**Calculated elastic constant C11, Young's modulus and maximum zone-centre phonon frequency without LO shift of crystals that contain silver**

This table gathers calculated values of elastic constant C11, Young's modulus and maximum zone-centre phonon frequency without LO shift for 10 crystals that contain silver. The calculations used PET-OMAD-S and were run in UPET.

| crystal | C11 (GPa) | Young's modulus (GPa) | max. phonon at Γ, no LO shift (cm⁻¹) |
|---|---|---|---|
| AgInTe2 (I-42d) | 53.2 | 43 | 165.7 |
| AgInTe2 (R3m) | 62.0 | 29 | 185.9 |
| LiAgCl2 (P4/mmm) | 62.8 | 34 | 208.6 |
| Ca4Ag2PbBi (R-3m) | 71.3 | 54 | 176.0 |
| Ag2Sb (R-3m) | 102.0 | 59 | 152.0 |
| LiAg2Si (Heusler) | 103.3 | 86 | 354.7 |
| Al2AgPd (Heusler) | 137.4 | 78 | 248.7 |
| Ti2Ag (I4/mmm) | 165.1 | 86 | 283.8 |
| TiAlAgRu (F-43m) | 179.7 | 92 | 285.1 |
| Hf2AgN3 (R-3m) | 316.4 | 211 | 689.3 |

The Young's modulus ranges from 29 GPa for AgInTe2 (R3m) to 211 GPa for Hf2AgN3. As a general tendency, the Young's modulus is higher in crystals whose elastic constant C11 is higher. Compare AgInTe2 (R3m) and AgInTe2 (I-42d): the elastic constant C11 is higher for AgInTe2 (R3m) (62.0 GPa against 53.2 GPa), while the Young's modulus of AgInTe2 (R3m) is lower (29 GPa against 43 GPa).